For 15 crystals of three elements, the mean nearest-neighbour distance and band gap were calculated in CP2K 2026.2 with rev-vdW-DF2. The results are tabulated here.

| crystal | structure | mean nearest-neighbour distance (Å) | band gap (eV) |
|---|---|---|---|
| Pb2TeSe | P-4m2 | 3.0480 | 0.201 |
| Li2GaIr | F-43m | 2.5893 | 0.000 |
| FeAsS | P2_1/c | 2.2517 | 0.748 |
| ZrHf3Se8 | C2/m | 2.6841 | 0.373 |
| GeH3F | P2_1/c | 1.5938 | 5.368 |
| TiSiC2 | Pmm2 | 1.7890 | 0.000 |
| TiAlN2 | R3m | 1.9292 | 0.000 |
| HfTeS | P3m1 | 2.6656 | 0.000 |
| Cs3RbF4 | Im-3m | 3.1093 | 5.921 |
| SnSiO4 | F-43m | 1.6685 | 2.717 |
| CsAgCl2 | P4/nmm | 2.7972 | 2.192 |
| Ta3SiGe4 | P-43m | 2.4800 | 0.000 |
| Si2SnC | Cm | 2.0973 | 0.000 |
| SrSnO3 | Imma | 2.1804 | 1.448 |
| NbTeS | R3m | 2.6017 | 0.000 |

No clear relation between the band gap and the mean nearest-neighbour distance is seen in this table.